The table collects HSE06 results from VASP 6.6.1 for the maximum atomic spin moment, mean nearest-neighbour distance and density of 7 crystals that contain barium.

```
crystal	structure	max. spin moment of an atom (μB)	mean nearest-neighbour distance (Å)	density (g/cm³)
BaNaVF6	P312	1.87	2.061	3.621
Ba2LaRuO6	P-1	2.20	2.149	6.539
Ba2ScRuO6	Fm-3m	2.11	2.151	6.415
Ba2LaRuO6	R-3	2.19	2.154	6.534
Ba2LuRuO6	Fm-3m	2.14	2.168	7.565
Ba4TiRuO8	Cmmm	1.48	2.191	6.424
Ba2RuBiO6	Fm-3m	2.20	2.192	7.461
```

In most cases, the crystal with the larger maximum atomic spin moment also has the higher density. Ba2LaRuO6 (P-1) departs from this trend: its maximum atomic spin moment is larger than that of Ba2LuRuO6 (2.20 μB against 2.14 μB), yet its density is lower (6.539 g/cm³ against 7.565 g/cm³).